Listed: substitution energy, change in volume per atom and density of states near the Fermi level of 11 sulfur-doped crystals. All values were calculated with PBE in the unnamed code.

```
crystal   crystal structure                                                              defect  substitution energy (eV)  change in volume (%)  DOS within 0.4 eV of the Fermi level (states/eV per atom)
Nb2CN                  Imm2                                           S-doped, cell of 32 atoms                       0.9                   2.7                                                      0.482
TaWMoP3                P3m1                                           S-doped, cell of 24 atoms                       0.6                  -0.1                                                      0.444
Cu3SbSe4              I-42m                                           S-doped, cell of 32 atoms                      -0.1                  -1.0                                                      0.443
WMoN2                  P3m1                                           S-doped, cell of 32 atoms                       2.0                   2.8                                                      0.436
AlWMo2N4                 Cm                                           S-doped, cell of 24 atoms                      -1.2                  -1.0                                                      0.380
Au2PbP2                Cmcm                                           S-doped, cell of 30 atoms                       1.0                   0.2                                                      0.339
Zr5C2N3                R-3m                                           S-doped, cell of 40 atoms                       0.3                   1.8                                                      0.293
Ta2NbN3                 P-6                                           S-doped, cell of 36 atoms                       3.3                   2.8                                                      0.183
SiSn                   Pmma                                           S-doped, cell of 32 atoms                      -0.8                  -2.2                                                      0.151
Rb3As              P6_3/mmc                                           S-doped, cell of 24 atoms                      -1.3                  -0.2                                                      0.146
Al2PN                  C222  S-doped, +0.8% biaxial strain in the (110) plane, cell of 32 atoms                      -1.2                  -0.4                                                      0.061
```

- Averaged over the 6 crystals that contain nitrogen, the change in volume per atom is 1.4 %. Over the remaining crystals it is -0.7 %.
- Crystals with a larger change in volume per atom mostly have a higher substitution energy as well.
- Against the tendency, the substitution energy of S-doped Rb3As is lower than that of S-doped SiSn (-1.3 eV against -0.8 eV), although S-doped Rb3As has the larger change in volume per atom (-0.2 % against -2.2 %).

Defect energies are given for neutral defects, with atoms exchanged with the pure elements.